This table lists the density of states near the Fermi level and degree of spin polarisation near the Fermi level of 7 crystals that contain manganese. We calculate all values with PBEsol in VASP.

```
crystal,structure,DOS within 0.2 eV of the Fermi level (states/eV per atom),degree of spin polarisation (%)
Mg2MnFeO6,P4/mmm,0.337,0.8
Mn3Zn4Cu,Cmmm,0.669,49.7
SrMnCoAs2,I-4m2,0.774,37.8
Mn2PI,P3m1,0.858,40.3
Mn3WSb4,P2/m,0.870,29.2
MnCoNi3Pt3,P-4m2,1.084,50.5
MnFe2Ni3,C2/m,1.383,0.7
```

MnCoNi3Pt3 has the highest degree of spin polarisation near the Fermi level in the table, at 50.5 %, and MnFe2Ni3 has the lowest, at 0.7 %. Across these crystals, the degree of spin polarisation near the Fermi level and the density of states near the Fermi level do not relate in any obvious pattern.

Some of these crystals exist only on paper, and the calculations do not show whether all of them can be made.